This table collects the calculated work function and net spin moment per atom of 8 films with (11-20) faces that contain platinum. All values come from PBE calculations carried out in the unnamed plane-wave code.

```
crystal              crystal structure                    film  work function (eV)  net moment per atom (μB)
Co2Pt3Ir(11-20)                      –  8 Å, Ir at the surface                 5.1                      0.91
Co2NiPt3(11-20)                      –  8 Å, Ni at the surface                 4.9                      0.97
CoPt(11-20)                       R-3m                   8.1 Å                 4.9                      1.16
Al3Ni2Pt2Ru3(11-20)                  –  8 Å, Ru at the surface                 4.8                      0.03
CoNiPt(11-20)                     P3m1                   5.3 Å                 4.8                      1.00
FeCo2Pt3(11-20)                      –  8 Å, Fe at the surface                 4.7                      1.33
FeNi4Pt2(11-20)                   R-3m                   5.3 Å                 4.7                      0.94
Al3Co3Ni2Pt2(11-20)                  –  8 Å, Co at the surface                 4.6                      0.60
```

Of the crystals listed, FeCo2Pt3(11-20) has the largest net spin moment per atom (1.33 μB) and Al3Ni2Pt2Ru3(11-20) the smallest net spin moment per atom (0.03 μB). In this table the net spin moment per atom and the work function show no clear relation. Averaged over the 5 crystals that contain nickel, the net spin moment per atom is 0.71 μB. For the others the mean is 1.13 μB.